# Calculated longitudinal speed of sound, Debye temperature, band gap and volume per atom of crystals of space group Pm

For 11 crystals of space group Pm we calculated the longitudinal speed of sound, Debye temperature, band gap and volume per atom with r2SCAN, using the unnamed code. The results are collected in the table below.

| crystal | longitudinal speed of sound (km/s) | elastic Debye temperature (K) | band gap (eV) | volume per atom (Å³) |
|---|---|---|---|---|
| Mg4ZnCdO6 | 7.561 | 663 | 3.19 | 10.04 |
| AlGaIn2O6 | 7.133 | 557 | 2.46 | 11.18 |
| Al3GaP4 | 7.550 | 521 | 1.96 | 20.50 |
| AlIn3N4 | 6.260 | 455 | 0.73 | 14.15 |
| Si7Pb | 6.321 | 437 | 0.00 | 22.11 |
| Pd3PtSi4 | 5.527 | 394 | 0.00 | 14.85 |
| Ga3InAs2P2 | 5.244 | 354 | 1.01 | 22.81 |
| GaIn3P4 | 5.156 | 329 | 1.07 | 24.31 |
| GaInAsP | 4.955 | 322 | 0.81 | 24.14 |
| Ga4Sb2AsP | 4.782 | 318 | 0.39 | 24.94 |
| AlInBiAs | 3.803 | 225 | 0.00 | 30.06 |

The Debye temperature and the longitudinal speed of sound broadly increase together across the table. AlGaIn2O6 and Al3GaP4 depart from this pattern: with 557 K against 521 K, AlGaIn2O6 has the higher Debye temperature, yet its longitudinal speed of sound of 7.133 km/s is lower than the 7.550 km/s found for Al3GaP4. The mean Debye temperature is 305 K for the 4 crystals that contain arsenic and 479 K for those that do not. The highest Debye temperature in the table is that of Mg4ZnCdO6 (663 K), and the lowest is that of AlInBiAs (225 K).